The ionisation energy, electron affinity and minimum direct gap in this table came from HSE06@PBE calculations run in GPAW 26.7.0, one for each of the 8 films with (110) faces that contain sulfur. Before any of this, the crystal structures had been relaxed with PBEsol.

| crystal | crystal structure | film | ionisation energy (eV) | electron affinity (eV) | minimum direct gap (eV) |
|---|---|---|---|---|---|
| SrS(110) | – | 8 Å, Sr at the surface | 4.890 | 1.684 | 3.206 |
| MgS(110) | rock salt | 9.2 Å | 5.640 | 3.159 | 2.481 |
| ZnS(110) | zinc blende | 7.6 Å | 6.881 | 3.202 | 3.679 |
| Zn3Se2S(110) | – | 12 Å, S at the surface | 6.408 | 3.696 | 2.713 |
| CdS(110) | – | 10 Å, S at the surface | 6.604 | 4.111 | 2.493 |
| Sn2SeS3(110) | Imm2 | 5.2 Å | 6.326 | 4.356 | 2.089 |
| HfSnS4(110) | Imma | 10.2 Å | 6.833 | 4.857 | 1.981 |
| SnS2(110) | I-42d | 6.1 Å | 7.135 | 5.141 | 2.062 |

ZnS(110) stood out with the largest minimum direct gap of the set, 3.679 eV, and HfSnS4(110) with the smallest minimum direct gap, 1.981 eV. On the whole, minimum direct gap and electron affinity pulled in opposite directions here. Where the minimum direct gap was larger, the electron affinity was mostly smaller. Zn3Se2S(110) and MgS(110) were among the cases that broke the trend. With 2.713 eV, Zn3Se2S(110) had a minimum direct gap that was larger than the 2.481 eV of MgS(110), and still its electron affinity of 3.696 eV was larger than the 3.159 eV of MgS(110).